Crystals of space group Cm that contain nitrogen: density, mean nearest-neighbour distance and band gap

Here we collect 13 crystals of space group Cm that contain nitrogen. For each, the density, mean nearest-neighbour distance and band gap were calculated with PBE, using CP2K 2026.2.

```
crystal      density (g/cm³)  mean nearest-neighbour distance (Å)  band gap (eV)
B4PN3                    3.3                               1.6354           1.57
Ga3B3AsN5                4.6                               1.6544           0.42
Al2InBN4                 4.6                               1.7777           1.73
Ga2InBN4                 5.9                               1.7997           1.08
NaLi3Ge8N12              4.6                               1.8936           2.48
HfGeSn2N4                7.0                               2.0117           1.33
Sc3GaN4                  4.1                               2.0593           1.35
GaIn3N4                  6.4                               2.0830           0.00
Ta2NbCN2                11.7                               2.0905           0.00
Ta5NbN3                 14.4                               2.1489           0.00
Ta4WMoC2N4              14.0                               2.2137           0.00
Zr4HfTaNbN7              9.3                               2.2319           0.00
Ga5AsP3N                 4.5                               2.2447           0.00
```

There is a general tendency for the mean nearest-neighbour distance to be smaller in crystals whose band gap is larger. Compare NaLi3Ge8N12 with Ga3B3AsN5. Although the band gap of NaLi3Ge8N12 (2.48 eV) is larger than that of Ga3B3AsN5 (0.42 eV), the mean nearest-neighbour distance of NaLi3Ge8N12 (1.8936 Å) is larger than that of Ga3B3AsN5 (1.6544 Å). A similar case involves Sc3GaN4 and Ga2InBN4. Comparing the two, Sc3GaN4 has the larger band gap at 1.35 eV, whereas Ga2InBN4 has 1.08 eV. Even so, the mean nearest-neighbour distance of Sc3GaN4 is larger than that of Ga2InBN4, 2.0593 Å against 1.7997 Å. If we separate out the 4 crystals that contain tantalum, their band gap averages 0.00 eV. For the rest, the average is 1.11 eV.